# Minimum direct gaps of crystals of space group C2/m

The table below lists the minimum direct gaps of 17 crystals of space group C2/m, as calculated with HSE06@PBE in GPAW. The calculations use structures that had previously been relaxed with PBE+D3(BJ). The mean atomic mass is included for reference. It is derived from the formula, not from the calculations.

\begin{tabular}{lrr}
\hline
crystal & mean atomic mass (u) & minimum direct gap (eV) \\
\hline
CaMgH4O4 & 13 & 5.91 \\
MgCdH4O4 & 20 & 4.63 \\
CaMg2Cl6 & 33 & 6.64 \\
Mg2CdCl6 & 42 & 5.51 \\
AlAgCl4 & 46 & 4.71 \\
ZrSnN2Cl2 & 51 & 2.83 \\
HgSiO3 & 55 & 2.26 \\
Zn3Bi2S2Cl8 & 64 & 3.85 \\
MgZnBr4 & 68 & 4.60 \\
ZrPtS4 & 69 & 1.53 \\
Cd3Bi2S2Cl8 & 74 & 3.82 \\
SbSeS & 78 & 1.44 \\
Hg3Bi2S2Cl8 & 91 & 4.09 \\
Hf3Se2S4 & 91 & 1.70 \\
WSeS & 98 & 1.84 \\
WMoSe4 & 99 & 1.66 \\
SrPbI2Br2 & 118 & 3.63 \\
\hline
\end{tabular}

CaMg2Cl6 shows the largest minimum direct gap in the table (6.64 eV), while the smallest belongs to SbSeS (1.44 eV). On the whole, the crystals with the larger minimum direct gap are those with the lower mean atomic mass.

An exception is SrPbI2Br2. Its minimum direct gap of 3.63 eV exceeds the 1.53 eV of ZrPtS4, but its mean atomic mass, 118 u, is higher than that of ZrPtS4, 69 u. The minimum direct gap does not change in one direction along the series Zn3Bi2S2Cl8 3.85 eV, Cd3Bi2S2Cl8 3.82 eV, Hg3Bi2S2Cl8 4.09 eV, although only one element is replaced by the next one down its group. MgCdH4O4 and MgZnBr4 have nearly the same minimum direct gap (4.63 eV and 4.60 eV) but clearly different mean atomic masses: 20 u and 68 u. Separating the 5 crystals that contain magnesium from the others gives mean minimum direct gaps of 5.46 eV and 2.78 eV, respectively. Some of these crystals exist only on paper, and calculations of this kind do not show whether all of them can be made.